For this report I calculated the density and lattice parameter c of 14 crystals of space group Imma that contain tungsten, using PBEsol in the unnamed code, and the results are gathered in the table below. It should be said that the mean atomic mass is taken from the formula and is not an output of the calculations.

\begin{tabular}{lrrr}
\hline
crystal & density (g/cm³) & c (Å) & mean atomic mass (u) \\
\hline
AlCuW & 11.49 & 6.74 & 91 \\
CoIrW & 17.94 & 6.79 & 145 \\
ZrTaW & 13.59 & 7.64 & 152 \\
WMoSi4 & 8.15 & 9.04 & 65 \\
HfWS4 & 7.08 & 9.70 & 82 \\
LiWAsO6 & 5.03 & 9.81 & 40 \\
LiWSbO6 & 5.08 & 10.24 & 45 \\
CsWSbO6 & 6.46 & 10.37 & 59 \\
RbNbWO6 & 5.47 & 10.39 & 51 \\
KNbWO6 & 4.93 & 10.39 & 46 \\
CsNbWO6 & 5.99 & 10.41 & 56 \\
NaNbWO6 & 4.73 & 10.41 & 44 \\
LiWBiO6 & 5.77 & 10.49 & 55 \\
WSnS4 & 5.34 & 10.66 & 72 \\
\hline
\end{tabular}

WSnS4 comes out with the largest lattice parameter c in the table, 10.66 Å, whilst AlCuW has the smallest lattice parameter c, 6.74 Å. Broadly speaking, the lattice parameter c falls as the density rises, though there are some exceptions. CsNbWO6 and LiWAsO6 are a case where the tendency fails, since CsNbWO6 has the higher density (5.99 g/cm³ compared with 5.03 g/cm³) but a lattice parameter c that is larger (10.41 Å compared with 9.81 Å). Taking the 8 crystals that contain oxygen on their own gives a mean lattice parameter c of 10.31 Å, while the rest of the table averages 8.43 Å.